Computed elastic constant C44 and formation energy for crystals that contain titanium

Below are the elastic constant C44 and formation energy of 11 crystals that contain titanium. All values come from calculations with SevenNet-0+D3(BJ) in SevenNet 0.13.0.

\begin{tabular}{lrr}
\hline
crystal & C44 (GPa) & formation energy (eV/atom) \\
\hline
Sc4ZrTi2O12 (R-3) & 106.4 & -3.4148 \\
NaCeTi2O6 (Fm-3m) & 78.9 & -3.0442 \\
TiSiO4 (F-43m) & 31.6 & -2.8975 \\
TiSiO4 (I4\_1md) & 144.3 & -2.8615 \\
NaScTi2O6 (Fm-3m) & 73.3 & -2.7951 \\
Ba2TiPbO6 (Fm-3m) & 74.7 & -2.5158 \\
Ba2TiPbO6 (P4/mmm) & 77.5 & -2.5020 \\
NaTi2BiO6 (Fm-3m) & 71.5 & -2.4525 \\
LiTi2BiO6 (P4/mmm) & 48.0 & -2.4498 \\
Zr2TiVS8 (P-3m1) & 10.5 & -1.3448 \\
TiNiSn (half-Heusler) & 21.5 & -0.5841 \\
\hline
\end{tabular}

The elastic constant C44 and the formation energy tend to move in opposite directions: crystals with a higher elastic constant C44 mostly show a lower formation energy. With an elastic constant C44 of 77.5 GPa, Ba2TiPbO6 (P4/mmm) exceeds TiSiO4 (F-43m) (31.6 GPa) in this respect, yet the formation energy of Ba2TiPbO6 (P4/mmm), -2.5020 eV/atom, is higher than that of TiSiO4 (F-43m), -2.8975 eV/atom. The formation energy ranges from -3.4148 eV/atom for Sc4ZrTi2O12 to -0.5841 eV/atom for TiNiSn.